# Volume per atom and density of states near the Fermi level for crystals of space group P3m1

For each of 11 crystals of space group P3m1, the volume per atom and density of states near the Fermi level were calculated using r2SCAN+D3(BJ) as implemented in VASP, and the results are collected in the following table.

| crystal | volume per atom (Å³) | DOS within 0.2 eV of the Fermi level (states/eV per atom) |
|---|---|---|
| Pt2TeSeS2 | 20.665 | 0.6 |
| Ta2SnSe4S2 | 23.022 | 0.5 |
| NbMoTeSe3 | 22.454 | 0.5 |
| NbMoTe2Se2 | 23.601 | 0.5 |
| TaPt2Te3Se3 | 24.218 | 0.4 |
| InB3PN3 | 13.248 | 0.3 |
| TiMoSe2S2 | 19.776 | 0.3 |
| Si2GeC | 15.005 | 0.2 |
| Ge2PbC3 | 14.443 | 0.2 |
| Zn3SiSe | 19.517 | 0.1 |
| InB2AsN2 | 10.718 | 0.1 |

In most cases, a crystal whose density of states near the Fermi level is higher also has a volume per atom that is larger. Pt2TeSeS2 and TaPt2Te3Se3 depart from this trend: Pt2TeSeS2 has the higher density of states near the Fermi level (0.6 states/eV per atom against 0.4 states/eV per atom), yet its volume per atom is smaller (20.665 Å³ against 24.218 Å³). Averaged over the 7 crystals that contain selenium, the volume per atom is 21.893 Å³. For the other crystals the average is 13.354 Å³.